**Computed elastic constant C11, elastic constant C33, mean nearest-neighbour distance and Poisson's ratio for crystals of space group P3m1 that contain sulfur**

Calculations with r2SCAN in VASP gave the elastic constant C11, elastic constant C33, mean nearest-neighbour distance and Poisson's ratio listed here for 7 crystals of space group P3m1 that contain sulfur.

<table>
<tr><th>crystal</th><th>C11 (GPa)</th><th>C33 (GPa)</th><th>mean nearest-neighbour distance (Å)</th><th>Poisson's ratio</th></tr>
<tr><td>HgPb2TeS2</td><td>63</td><td>28.84</td><td>2.75</td><td>0.372</td></tr>
<tr><td>MgHg2Te2S</td><td>64</td><td>72.01</td><td>2.65</td><td>0.361</td></tr>
<tr><td>CdHg2Te2S</td><td>65</td><td>73.63</td><td>2.70</td><td>0.362</td></tr>
<tr><td>Mg3HgSeS3</td><td>83</td><td>93.26</td><td>2.49</td><td>0.354</td></tr>
<tr><td>Mg2HgSeS2</td><td>85</td><td>92.43</td><td>2.50</td><td>0.357</td></tr>
<tr><td>Pb3TeSeS</td><td>86</td><td>71.53</td><td>3.08</td><td>0.260</td></tr>
<tr><td>Cd2HgS3</td><td>88</td><td>91.89</td><td>2.55</td><td>0.375</td></tr>
</table>

A higher elastic constant C33 tended to go with a smaller mean nearest-neighbour distance. One exception was CdHg2Te2S: its elastic constant C33 was higher than that of MgHg2Te2S (73.63 GPa against 72.01 GPa), yet its mean nearest-neighbour distance was larger (2.70 Å against 2.65 Å).